**Computed mean nearest-neighbour distance and density for a set of crystals that contain tungsten**

We calculated the mean nearest-neighbour distance and density of 11 crystals that contain tungsten with WC in SIESTA 5.4.2. The results are collected in the table below. Only the mean atomic mass does not come from the calculations. It is computed from the formula.

| crystal | structure | mean nearest-neighbour distance (Å) | mean atomic mass (u) | density (g/cm³) |
|---|---|---|---|---|
| WMo7N8 | P3m1 | 2.1448 | 60.5 | 10.06 |
| TiWO4 | I-4m2 | 1.9538 | 49.3 | 7.55 |
| ReWO6 | P4/mmm | 1.8831 | 58.3 | 7.13 |
| MnWO4 | P2/c | 1.8970 | 50.5 | 7.44 |
| CoCuW6 | Pm-3 | 2.5120 | 153.2 | 17.29 |
| W3MoO12 | Pmm2 | 1.8277 | 52.5 | 6.26 |
| NbW2MoC4 | Pmm2 | 2.1855 | 75.6 | 11.83 |
| WMoO6 | P2_1 | 1.7975 | 47.0 | 5.73 |
| HfNbW2C4 | Pmm2 | 2.1955 | 85.9 | 12.72 |
| W2MoN3 | P-6m2 | 2.1662 | 84.3 | 13.78 |
| HfRu2W | Pmmm | 2.7247 | 141.1 | 14.88 |

In general, the mean nearest-neighbour distance is larger where the density is higher, although there are exceptions. CoCuW6 and HfRu2W do not follow this tendency. CoCuW6 has the higher density (17.29 g/cm³ against 14.88 g/cm³), but its mean nearest-neighbour distance is smaller (2.5120 Å against 2.7247 Å). HfRu2W has the largest mean nearest-neighbour distance, 2.7247 Å. WMoO6 has the smallest, 1.7975 Å.